Each of the 8 crystals that contain arsenic below appears with its mean nearest-neighbour distance and Debye temperature. The values come from calculations with PBEsol in the unnamed plane-wave code.

```
crystal        structure  mean nearest-neighbour distance (Å)  elastic Debye temperature (K)
ThSc3As4           Pm-3m                                 2.81                          347.0
NaZnAs            P4/nmm                                 2.73                          278.3
ScIrAs             P-62m                                 2.58                          361.0
In3As2P           Cmc2_1                                 2.58                          249.2
Al10GaInAs12        Amm2                                 2.46                          359.4
Zn3Ga3SbAs2S3         Cm                                 2.38                          323.2
Ga5As2P3            Imm2                                 2.37                          387.6
AlWAsC              P3m1                                 2.13                          314.0
```

At the top of the range in Debye temperature stands Ga5As2P3 with 387.6 K. At the bottom stands In3As2P with 249.2 K. The Debye temperature and the mean nearest-neighbour distance show no clear relation in this table. Of the crystals in the table, 3 contain gallium. Their mean Debye temperature is 356.7 K, against 309.9 K for the remainder. The calculations say nothing about whether each of these crystals can be made, and some remain purely on paper.